### Computed maximum shift of a host atom, outward shift of the neighbours, maximum atomic spin moment and maximum gap near the Fermi level of point defects in crystals that contain magnesium

The table lists 11 point defects in crystals that contain magnesium together with their maximum shift of a host atom, outward shift of the neighbours, maximum atomic spin moment and maximum gap near the Fermi level, calculated with PBEsol in the unnamed code.

```
crystal	crystal structure	defect	max. shift of a host atom (Å)	mean outward shift of neighbours (Å)	max. spin moment of an atom (μB)	max. gap near the Fermi level (eV)
Mg2ZnCdO4	P3m1	Cd vacancy, cell of 31 atoms	0.50	0.1	0.400	1.20
Mg2HfGeO6	R3	Mg vacancy (site 2 of 2), cell of 39 atoms	0.27	0.1	0.201	3.95
MgMnTeO6	P312	O vacancy, cell of 26 atoms	0.26	0.1	2.550	0.87
Mg2SiO4	spinel	Mg-on-Si antisite, cell of 56 atoms	0.26	0.3	0.232	4.88
MgZnO2	R3m	Mg vacancy, cell of 27 atoms	0.22	0.2	0.301	1.84
MgMn4O6	P-1	O vacancy (site 3 of 3), cell of 32 atoms	0.22	0.0	3.742	0.35
MgZnSn2O6	R3	Zn vacancy, cell of 39 atoms	0.16	0.1	0.220	2.16
Mg6NiO8	Fm-3m	O vacancy (6-fold site), cell of 59 atoms	0.15	0.1	0.367	1.14
Mg3MnO4	C2/m	O vacancy (next to 5 Mg and 1 Mn), cell of 31 atoms	0.11	0.0	4.032	0.63
MgH2	rutile	Mg vacancy, cell of 47 atoms	0.10	0.0	0.156	3.03
MgCr2O4	I4_1/amd	Mg vacancy, cell of 27 atoms	0.08	0.1	2.171	1.33
```

Of all crystals listed, the Mg-on-Si antisite in Mg2SiO4 has the largest maximum gap near the Fermi level (4.88 eV) and the O vacancy in MgMn4O6 the smallest (0.35 eV). Crystals with a larger maximum gap near the Fermi level tend to have a smaller maximum atomic spin moment. A counterexample is provided by the Mg-on-Si antisite in Mg2SiO4 and the Mg vacancy in MgH2. The maximum gap near the Fermi level is 4.88 eV for the Mg-on-Si antisite in Mg2SiO4 and 3.03 eV for the Mg vacancy in MgH2, so that of the Mg-on-Si antisite in Mg2SiO4 is larger. The maximum atomic spin moment is 0.232 μB for the Mg-on-Si antisite in Mg2SiO4 and 0.156 μB for the Mg vacancy in MgH2, so that of the Mg-on-Si antisite in Mg2SiO4 is larger. Likewise, the Mg vacancy in MgCr2O4 has a larger maximum gap near the Fermi level than the O vacancy in Mg6NiO8, at 1.33 eV compared with 1.14 eV, but the maximum atomic spin moment of the Mg vacancy in MgCr2O4 (2.171 μB) is larger than that of the O vacancy in Mg6NiO8 (0.367 μB).